**Calculated Debye temperature, shear modulus and maximum zone-centre phonon frequency without LO shift, crystals that contain silver**

I computed Debye temperature, shear modulus and maximum zone-centre phonon frequency without LO shift for 15 crystals that contain silver with PET-OMAD-S, using UPET. The results are in the table.

| crystal | structure | elastic Debye temperature (K) | shear modulus (GPa) | max. phonon at Γ, no LO shift (cm⁻¹) |
|---|---|---|---|---|
| Cs2AgBiI6 | P4/mmm | 122.5 | 9 | 112.26 |
| AgInTe2 | R3m | 139.2 | 11 | 185.89 |
| In3Ag3SnSb | Pm | 141.7 | 12 | 154.69 |
| GaAgHg2S4 | Pmn2_1 | 198.0 | 18 | 337.33 |
| Ag2Bi | R-3m | 161.1 | 19 | 152.51 |
| CaAgGe | P-62m | 262.2 | 28 | 217.92 |
| Ag2SbPS4 | C2/m | 283.8 | 28 | 298.41 |
| Zr4AgAu | P4/mmm | 217.1 | 28 | 203.48 |
| BaAgAs | P6_3/mmc | 232.7 | 29 | 167.09 |
| Al2CuAg | P-6m2 | 310.1 | 33 | 282.24 |
| Al3Ag | Cu3Au type | 346.2 | 33 | 274.11 |
| ZnAg3 | Cu3Au type | 254.9 | 37 | 181.30 |
| Mg3Ag13 | P4mm | 267.6 | 38 | 229.89 |
| AgMo | Cmmm | 313.6 | 59 | 210.73 |
| AgIrRu2 | Pmm2 | 353.1 | 96 | 251.04 |

The Debye temperature ranges from 122.5 K for Cs2AgBiI6 to 353.1 K for AgIrRu2. Crystals with a higher shear modulus mostly have a higher Debye temperature too. One exception: ZnAg3 has a higher shear modulus than Ag2SbPS4, 37 GPa against 28 GPa, but its Debye temperature is lower, 254.9 K against 283.8 K.